# Calculated formation energy, elastic constant C11 and Debye temperature of crystals of space group P-3m1 that contain iron

The following data cover 13 crystals of space group P-3m1 that contain iron. For each crystal they give the formation energy, elastic constant C11 and Debye temperature, calculated with PET-OMat-S in UPET 0.3.1.

| crystal | formation energy (eV/atom) | C11 (GPa) | elastic Debye temperature (K) |
|---|---|---|---|
| Fe3Co4Ni2Sn3 | -0.02 | 219 | 230.5 |
| Mn2Fe | 0.03 | 275 | 426.7 |
| Fe2N3 | 0.25 | 392 | 665.2 |
| FeNi2Pt | -0.03 | 315 | 348.9 |
| Fe2Co3Pt | -0.05 | 320 | 361.1 |
| ZnFeTe2 | -0.01 | 110 | 242.8 |
| Fe3Co4Ni2Ge3 | -0.14 | 247 | 262.3 |
| Fe5NiTe6 | 0.04 | 83 | 256.1 |
| FeCoNi2 | 0.00 | 291 | 460.5 |
| Fe5CoSe6 | -0.08 | 118 | 216.8 |
| Ga3Fe3Co4Ni2 | -0.21 | 299 | 338.9 |
| Fe2Co3Ge | -0.13 | 295 | 424.6 |
| FeNi2Ir | 0.04 | 355 | 387.5 |

Across the table, the Debye temperature is highest for Fe2N3 and lowest for Fe5CoSe6. The two values are 665.2 K and 216.8 K. The data show a tendency for the Debye temperature and the elastic constant C11 to move together. A crystal with a higher Debye temperature mostly has a higher elastic constant C11. Mn2Fe runs against this tendency when compared with FeNi2Pt. Its Debye temperature is higher, with 426.7 K as opposed to 348.9 K. Its elastic constant C11, however, is lower, with 275 GPa as opposed to 315 GPa.